Computed minimum direct gaps for crystals that contain selenium

The table below collects the minimum direct gaps for 8 crystals that contain selenium, computed with G0W0@HSE06 in VASP 6.6.1. For the structures, we used ones already relaxed with HSE06+D3, a separate method from the one used here. The mean atomic mass column isn't a calculated result, since it simply follows from the formula.

| crystal | structure | mean atomic mass (u) | minimum direct gap (eV) |
|---|---|---|---|
| MoSe2 | P6_3/mmc | 84.6 | 2.1 |
| InSe | P-6m2 | 96.9 | 1.6 |
| Sb2Se3 | Pnma | 96.1 | 1.5 |
| Se2C | Pbcn | 56.7 | 4.8 |
| InSe | R3m | 96.9 | 1.6 |
| HfSe2 | CdI2 type | 112.1 | 2.6 |
| SeCO | R3m | 35.7 | 8.1 |
| H4SeCN2 | Pmc2_1 | 15.4 | 5.7 |

Nothing in the table has a minimum direct gap above that of SeCO, 8.1 eV, or below that of Sb2Se3, 1.5 eV. There's a trend here: go to a larger minimum direct gap and the mean atomic mass tends to be lower. One exception is HfSe2 against Sb2Se3: HfSe2 has the larger minimum direct gap (2.6 eV against 1.5 eV), yet its mean atomic mass is higher, 112.1 u against 96.1 u. Here's one grouping: 3 crystals that contain carbon, with a mean minimum direct gap of 6.2 eV, and the others, with a mean of 1.9 eV.